### Crystals of space group I-4m2 compared by elastic constant C33, Young's modulus and mean nearest-neighbour distance

The 11 crystals of space group I-4m2 in the table below are compared by their elastic constant C33, Young's modulus and mean nearest-neighbour distance. Every entry is a calculated value, obtained with SevenNet-l3i5 as implemented in SevenNet.

| crystal | C33 (GPa) | Young's modulus (GPa) | mean nearest-neighbour distance (Å) |
|---|---|---|---|
| VCoB2 | 457.87 | 324.36 | 1.966 |
| LaTaSiGeO8 | 417.02 | 86.83 | 1.804 |
| LaNbSi2O8 | 386.25 | 142.66 | 1.753 |
| LaTi2TaO8 | 331.36 | 79.14 | 1.899 |
| CoNiPt2 | 297.65 | 202.57 | 2.661 |
| HfCoNiSi2 | 287.10 | 144.18 | 2.381 |
| AlGa2N3 | 245.83 | 245.55 | 1.936 |
| GdPdRuSi2 | 208.62 | 120.98 | 2.574 |
| Si3Ge5Sn2 | 90.64 | 70.02 | 2.478 |
| Zn5TeS4 | 87.71 | 63.56 | 2.402 |
| LaSiGe | 83.70 | 45.79 | 2.704 |

The mean nearest-neighbour distance ranges from 1.753 Å for LaNbSi2O8 to 2.704 Å for LaSiGe. A higher elastic constant C33 usually goes along with a smaller mean nearest-neighbour distance, although the pattern is not strict. One departure from the rule concerns CoNiPt2 and Zn5TeS4. Although CoNiPt2 has the higher elastic constant C33 (297.65 GPa, compared with 87.71 GPa), its mean nearest-neighbour distance of 2.661 Å is larger than the 2.402 Å of Zn5TeS4.